Using mBJ calculations run in VASP 6.6.1, the effective hole mass and band gap were determined for 8 crystals of space group P3m1. The results are shown below. The geometries were taken from an earlier relaxation with PBEsol. Of the quantities in the table, the mean atomic mass is the one that follows from the formula rather than from a calculation.

| crystal | hole mass (mₑ) | band gap (eV) | mean atomic mass (u) |
|---|---|---|---|
| Cd2HgTe2Se | 0.210 | 0.8 | 127 |
| ZnPbTeSe | 0.450 | 1.1 | 120 |
| MgZn2Se3 | 0.588 | 3.0 | 65 |
| Zn2CdS3 | 0.796 | 3.0 | 57 |
| Zn8SeS7 | 0.578 | 3.1 | 52 |
| MgZn4CdO6 | 1.393 | 1.6 | 41 |
| ZnBe3Se2S2 | 0.619 | 4.1 | 39 |
| MgZnS2 | 0.700 | 4.1 | 38 |

Sorting the crystals by effective hole mass reveals a general tendency for the mean atomic mass to be lower where the effective hole mass is larger. A counterexample is provided by Zn2CdS3, whose effective hole mass of 0.796 mₑ is larger than the 0.619 mₑ of ZnBe3Se2S2, while its mean atomic mass of 57 u is higher than that of ZnBe3Se2S2, which is 39 u.

Separating the table into the 5 crystals that contain selenium and the rest gives mean values of the effective hole mass of 0.489 mₑ and 0.963 mₑ respectively. The two ends of the range in effective hole mass are marked by MgZn4CdO6, with 1.393 mₑ, and by Cd2HgTe2Se, with 0.210 mₑ.